Maximum gap near the Fermi level, change in volume per atom and distance to the site's neighbours of point defects in crystals that contain zinc

Calculated with r2SCAN in VASP: maximum gap near the Fermi level, change in volume per atom and distance to the site's neighbours of 16 point defects in crystals that contain zinc.

```
crystal       crystal structure                      defect  max. gap near the Fermi level (eV)  change in volume (%)  mean distance to neighbours (Å)
ZnCd3Te4                  P-43m  Ga-doped, cell of 32 atoms                               0.914                  1.35                             2.78
ZnSnP2                    I-42d  Mo-doped, cell of 40 atoms                               0.818                 −0.92                             2.38
CaZn3O4                     R3m                     6.25% F                               1.399                  1.96                             2.19
Zn4Cd2Te3Se3               P3m1                    16.7% Al                               0.781                 −0.15                             2.43
K4ZnAs2                    R-3m  Au-doped, cell of 28 atoms                               0.873                  0.03                             2.43
Zn5HgSe6                     Pm                    8.33% Cl                               0.884                  2.33                             2.68
ZnGeO3                      R-3  Cu-doped, cell of 40 atoms                               1.645                 −0.12                             2.02
SrZn2P2                   P-3m1  Cu-doped, cell of 30 atoms                               0.982                 −0.88                             2.43
Zn2BeCd3S6                 P3m1  Ag-doped, cell of 36 atoms                               1.808                 −0.93                             2.47
ZnO                 zinc blende   H-doped, cell of 32 atoms                               1.726                  0.49                             2.02
ZnCdHg2Te4                 Pmm2  In-doped, cell of 32 atoms                               0.250                  1.04                             2.86
ZnSnO3                      R3c  Cd-doped, cell of 40 atoms                               1.868                  1.49                             2.16
ZnCdTeSe                    R3m  Ag-doped, cell of 28 atoms                               0.981                  0.65                             2.71
HgZnTe2                     R3m  Sb-doped, cell of 28 atoms                               0.486                  3.73                             3.00
ZnCu2GeSe4                I-42m                    12.5% Pb                               0.284                  5.52                             2.85
Zn3SeS2                      Cm                    12.5% Sb                               1.372                  3.19                             2.56
```

Mostly, the maximum gap near the Fermi level is smaller in crystals whose distance to the site's neighbours is larger. Against the trend, Ag-doped ZnCdTeSe has a larger distance to the site's neighbours than Zn4Cd2Te3Se3 with 16.7% Al, 2.71 Å against 2.43 Å, and a maximum gap near the Fermi level that is larger, 0.981 eV against 0.781 eV. Also against the tendency: Zn3SeS2 with 12.5% Sb has a larger distance to the site's neighbours than Mo-doped ZnSnP2 (2.56 Å and 2.38 Å), while its maximum gap near the Fermi level is larger (1.372 eV and 0.818 eV). Of the crystals listed, 4 contain oxygen. For them the distance to the site's neighbours averages 2.10 Å. The remaining crystals average 2.63 Å.